Listed below are 7 crystals that contain manganese together with their Fermi velocity, density of states near the Fermi level and maximum atomic spin moment, as calculated in VASP 6.6.1 at the r2SCAN level. Before these calculations, the structures were relaxed using PBE, which is not the method used for the values here. We include the mean atomic mass for comparison, but it is derived from the formula rather than from the calculations.

| crystal | mean Fermi velocity (×10⁵ m/s) | DOS within 0.2 eV of the Fermi level (states/eV per atom) | max. spin moment of an atom (μB) | mean atomic mass (u) |
|---|---|---|---|---|
| VMnN2 (R-3m) | 3.5 | 0.556 | 3.33 | 33.5 |
| TiMnP2 (P-3m1) | 4.2 | 0.519 | 3.10 | 41.2 |
| MnFeCo2 (P2/m) | 4.5 | 0.475 | 3.35 | 57.2 |
| Ti2MnRu (P4/mmm) | 4.8 | 0.498 | 1.51 | 62.9 |
| Mn2CoPd (P4/mmm) | 5.5 | 0.343 | 3.73 | 68.8 |
| MnFeNiPt (Pmmm) | 4.8 | 0.507 | 3.83 | 91.1 |
| MnCo2Au (Pmm2) | 2.6 | 0.831 | 3.75 | 92.4 |

The mean atomic mass and the maximum atomic spin moment tend to rise together: a higher mean atomic mass mostly goes with a larger maximum atomic spin moment. The trend does not hold for Ti2MnRu and VMnN2. Although the mean atomic mass of Ti2MnRu is higher (62.9 u against 33.5 u), its maximum atomic spin moment of 1.51 μB is smaller than the 3.33 μB of VMnN2.